I calculated the formation energy, density and mean nearest-neighbour distance of 13 crystals that contain indium with r2SCAN, using VASP, and collect the results in the table below. The mean atomic mass follows from the formula and does not depend on the calculations.

```
crystal,formation energy (eV/atom),mean atomic mass (u),density (g/cm³),mean nearest-neighbour distance (Å)
In2NiO4 (I4/mmm),-1.22,50,7.3,1.97
AlIn3O6 (Cm),-2.09,47,6.4,1.99
ScIn3O6 (R3),-2.35,49,6.4,2.11
In2Sn3O6 (I4/mmm),-1.14,62,6.6,2.15
InTlCu2Se4 (P222_1),-0.43,95,6.3,2.48
AlIn5As3P3 (Cm),-0.41,77,4.9,2.53
Al3GaIn2Sb2As4 (C2),-0.38,77,4.8,2.54
Al2GaIn5Se8 (C2),-0.67,83,5.1,2.59
In3AgAs2Se2 (P-4m2),-0.45,95,5.6,2.64
Al2In3Sb3As2 (R3m),-0.27,91,5.0,2.66
In2Cu3Ag (Amm2),0.06,88,9.2,2.67
InAs (NiAs type),-0.10,95,6.8,2.86
YInPt (P-62m),-1.14,133,10.2,2.87
```

As a rule, though not without exception, a crystal with a larger mean nearest-neighbour distance also has a higher formation energy here. I find a departure from this tendency in YInPt and Al3GaIn2Sb2As4. The mean nearest-neighbour distance is 2.87 Å for YInPt and 2.54 Å for Al3GaIn2Sb2As4, so it is larger for YInPt, yet the formation energy of YInPt, -1.14 eV/atom, is lower than the -0.38 eV/atom of Al3GaIn2Sb2As4.